Calculated effective electron mass and band gap for crystals that contain sulfur

For 7 crystals that contain sulfur I calculated the effective electron mass and band gap with r2SCAN+D3(BJ)-ATM in the unnamed code. The results are in the table that follows. All structures used here had already been relaxed with PBE+D3(BJ). Unlike the calculated columns, the mean atomic mass needs nothing beyond the formula.

\begin{tabular}{lrrr}
\hline
crystal & electron mass (mₑ) & mean atomic mass (u) & band gap (eV) \\
\hline
Sb4Te3S3 (Cm) & 0.2 & 96.60 & 0.59 \\
Hf4PtSe2S8 (Cm) & 1.0 & 88.23 & 0.96 \\
ZrPtS4 (P2/c) & 1.0 & 69.09 & 1.09 \\
Sn3Se2S4 (P-1) & 0.4 & 71.37 & 1.14 \\
Ga8Se5S3 (P3m1) & 0.2 & 65.55 & 1.32 \\
Li3AlGa2S6 (C2) & 0.3 & 31.63 & 2.09 \\
Li3Al2GaS6 (C2) & 0.3 & 28.07 & 2.46 \\
\hline
\end{tabular}

The data show an inverse link between band gap and mean atomic mass, although some crystals may not follow it. An example against the trend: Sn3Se2S4 has a larger band gap than ZrPtS4, 1.14 eV compared with 1.09 eV, and still a higher mean atomic mass, 71.37 u compared with 69.09 u. Of all entries, Li3Al2GaS6 shows the largest band gap (2.46 eV), while Sb4Te3S3 shows the smallest band gap (0.59 eV).

These results say nothing about whether each crystal can be made. Some of the listed ones exist only on paper.